Below are the density and volume per atom for 11 crystals of space group C2/m that contain phosphorus. All values are my own calculations, done with r2SCAN in VASP 6.6.1.

| crystal | density (g/cm³) | volume per atom (Å³) |
|---|---|---|
| Ta2Nb3P5 | 8.083 | 16.341 |
| Al3In5P8 | 4.829 | 19.401 |
| TaNb4P5 | 7.191 | 16.336 |
| NaPSe2 | 3.319 | 26.505 |
| LaAsP2 | 5.323 | 21.509 |
| SrCaZn4P4 | 4.307 | 19.782 |
| LiVPO5 | 2.679 | 13.083 |
| CaP3 | 2.725 | 20.261 |
| TaAsP | 9.288 | 17.095 |
| Hf3P4 | 7.700 | 20.314 |
| CaAsP2 | 3.441 | 21.349 |

NaPSe2 has the largest volume per atom in the table, 26.505 Å³, and LiVPO5 has the smallest volume per atom, 13.083 Å³. Set side by side, the volumes per atom and densities of these crystals show no clear pattern. For the density I divide the mean atomic mass (in u) by the volume per atom (in Å³) and multiply by 1.6605, which gives g/cm³. For CaP3 I get a volume per atom of 20.261 Å³ and for Hf3P4 one of 20.314 Å³, so nearly the same. Their densities, 2.725 g/cm³ and 7.700 g/cm³, are clearly apart.